For 6 crystals that contain selenium, the net spin moment per atom and band gap were calculated with LDA using CP2K, and the results are given below. Before these calculations, all structures had been relaxed with r2SCAN.

```
crystal               net moment per atom (μB)  band gap (eV)
La2Mn2Se2O3 (I4/mmm)                      0.00            0.5
LaCrSe3 (R-3c)                            0.00            0.0
NaCrSe2 (R-3m)                            0.75            0.6
Mn2SeSO8 (Amm2)                           0.83            0.9
MnSeO4 (Cmcm)                             0.83            0.5
MnSeO3 (Pnma)                             1.00            1.2
```

The band gap and the net spin moment per atom tend to rise together: a larger band gap usually goes with a larger net spin moment per atom. NaCrSe2 and MnSeO4 go against this tendency. The band gap of NaCrSe2 is larger (0.6 eV against 0.5 eV), yet its net spin moment per atom is smaller: 0.75 μB against 0.83 μB.